Below are 17 crystals of space group P4/mbm. The formation energy, volume per atom and density shown for them are PBEsol results from the unnamed code. One column is different. The mean atomic mass comes from the formula, not from the calculations.

| crystal | mean atomic mass (u) | formation energy (eV/atom) | volume per atom (Å³) | density (g/cm³) |
|---|---|---|---|---|
| BaSe3 | 94 | -1.0507 | 25.888 | 6.0 |
| Ti2PtSi2 | 69 | -0.9698 | 14.484 | 8.0 |
| Ti2IrSi2 | 69 | -0.9654 | 14.372 | 8.0 |
| Ti2PdSi2 | 52 | -0.8699 | 14.481 | 5.9 |
| La2Pd2Pb | 140 | -0.8256 | 24.325 | 9.5 |
| Zr2WSi2 | 84 | -0.8082 | 16.680 | 8.4 |
| V3B2 | 35 | -0.7773 | 9.619 | 6.0 |
| La2Ni2Sn | 103 | -0.5333 | 21.496 | 7.9 |
| YB2C2 | 27 | -0.5024 | 9.966 | 4.5 |
| Cr3B2 | 36 | -0.4824 | 8.696 | 6.8 |
| GaTlTeSe | 120 | -0.4249 | 27.470 | 7.3 |
| Mg2NiIr5B2 | 109 | -0.3621 | 12.485 | 14.5 |
| Mg2CoIr5B2 | 109 | -0.3514 | 12.564 | 14.4 |
| PbSeS | 106 | -0.3310 | 24.546 | 7.2 |
| Nb3C2 | 61 | -0.2712 | 11.839 | 8.5 |
| SnSeS | 77 | -0.2482 | 23.265 | 5.5 |
| GeSeS | 61 | -0.0595 | 20.033 | 5.1 |

In the table, GaTlTeSe has the largest volume per atom. That value is 27.470 Å³. At the other end sits Cr3B2, with 8.696 Å³. Now compare the mean atomic mass with the volume per atom. Crystals whose mean atomic mass is higher mostly have a larger volume per atom too. This is a tendency, not a strict rule. Compare Mg2NiIr5B2 with GeSeS. The mean atomic mass is 109 u for Mg2NiIr5B2 and 61 u for GeSeS. The volume per atom is 12.485 Å³ for Mg2NiIr5B2 and 20.033 Å³ for GeSeS. So here the trend breaks, since the volume per atom of Mg2NiIr5B2 is smaller. Mg2CoIr5B2 and SnSeS are another case. Compare the mean atomic mass first: 109 u for Mg2CoIr5B2 and 77 u for SnSeS. So Mg2CoIr5B2 has the higher mean atomic mass. Now the volume per atom: 12.564 Å³ for Mg2CoIr5B2 and 23.265 Å³ for SnSeS. So the volume per atom of Mg2CoIr5B2 is smaller, which goes against the tendency. In the series GeSeS 20.033 Å³, SnSeS 23.265 Å³, PbSeS 24.546 Å³, one element is swapped for the next one down its group. Each swap raises the volume per atom.